# Computed elastic constant C11, elastic constant C13, elastic constant C12 and band gap in crystals of space group P6_3mc

Here we consider 9 crystals of space group P6_3mc and report their elastic constant C11, elastic constant C13, elastic constant C12 and band gap, which were calculated at the PBE+D3(BJ) level with VASP. It is worth recalling that PBE+D3(BJ) tends to give band gaps smaller than those measured.

\begin{tabular}{lrrrr}
\hline
crystal & C11 (GPa) & C13 (GPa) & C12 (GPa) & band gap (eV) \\
\hline
HfTeS & 84.48 & 14.9 & 44.0 & 0.0 \\
ZrS2 & 134.91 & 10.7 & 28.0 & 0.8 \\
In2SeS & 67.58 & 12.9 & 22.1 & 0.6 \\
TaSeS & 180.84 & 7.4 & 59.5 & 0.0 \\
MoSeS & 208.28 & 12.5 & 47.3 & 0.7 \\
NbSeS & 163.56 & 10.2 & 55.3 & 0.0 \\
NaCdP & 98.00 & 6.5 & 41.2 & 0.2 \\
SnS2 & 125.82 & 12.3 & 32.7 & 1.1 \\
GaInS2 & 88.34 & 11.3 & 26.2 & 1.0 \\
\hline
\end{tabular}

In most cases, a crystal with a larger band gap than another has a lower elastic constant C12. Not every pair follows this pattern. Although SnS2 has a larger band gap than In2SeS, 1.1 eV versus 0.6 eV, its elastic constant C12 of 32.7 GPa is higher than that of In2SeS, which is 22.1 GPa.